Comparing degree of spin polarisation near the Fermi level and maximum atomic spin moment across crystals of space group P2/m that contain iron

In this example we look at 11 crystals of space group P2/m that contain iron. For each of them the table gives the degree of spin polarisation near the Fermi level and maximum atomic spin moment, all calculated with r2SCAN using VASP 6.6.1. The structures used here were not relaxed with the same method but had been relaxed beforehand with PBE.

```
crystal,degree of spin polarisation (%),max. spin moment of an atom (μB)
MnFe2Pt3,40,3.97
Fe2CoNi,62,2.86
MnFeCo2,40,3.35
Fe2NiPt,64,3.04
MnFe2Ni,57,3.31
MnFe7,55,3.21
Fe2CoPd,65,3.04
Fe2CoPt,66,3.02
MnFe2Ni3,51,3.61
Fe2Co2NiPd3,61,3.21
MnFe2Pd3,51,4.05
```

The maximum atomic spin moment of MnFeCo2 (3.35 μB) is almost equal to that of MnFe2Ni (3.31 μB), and yet their values of degree of spin polarisation near the Fermi level are clearly apart: 40 % for MnFeCo2 and 57 % for MnFe2Ni. The maximum atomic spin moment and the degree of spin polarisation near the Fermi level generally move in opposite directions here: where the maximum atomic spin moment is larger, the degree of spin polarisation near the Fermi level is usually lower. The comparison of Fe2CoPd with Fe2CoNi goes against the trend. Although Fe2CoPd has the larger maximum atomic spin moment of the two, 3.04 μB rather than 2.86 μB, its degree of spin polarisation near the Fermi level is higher: 65 % against 62 %. Likewise, MnFe2Pd3 and MnFeCo2 do not follow the pattern. With 4.05 μB, MnFe2Pd3 has the larger maximum atomic spin moment, compared with 3.35 μB for MnFeCo2, and yet the degree of spin polarisation near the Fermi level of MnFe2Pd3, which is 51 %, is higher than that of MnFeCo2, which is 40 %.